Crystals of space group Cm: calculated band gaps

Here we look at 14 crystals of space group Cm. Their band gaps, given in the table, come from calculations with SCAN carried out in GPAW. Before these calculations, the structures were relaxed with PBEsol, a different method. The mean atomic mass is fixed by the formula, so it is not among the calculated results. These results say nothing about whether each crystal can be made in practice, and a few of them exist so far only on paper.

```
crystal,band gap (eV),mean atomic mass (u)
Cd5PbTeSe2S3,1.0,95.9
ZrTaNbGa9,0.0,82.7
Ge7Sn,0.0,78.4
Ga3In3As4P2,0.3,76.3
AlIn3As2P2,0.9,72.9
AlGa2As2P,1.7,57.9
Ni7IrSi8,0.0,51.7
AlGa5P6,1.8,46.8
Si7Sn,0.4,39.4
Al5InP6,1.9,36.3
Si7Ge,0.6,33.7
Si5GeSnC5,0.0,32.7
Si4GeC3,0.0,27.6
CrAlB3,0.0,22.3
```

The 5 crystals that contain phosphorus have a mean band gap of 1.3 eV, while the others average 0.2 eV. If we compare the mean atomic mass with the band gap, no clear pattern emerges from these crystals.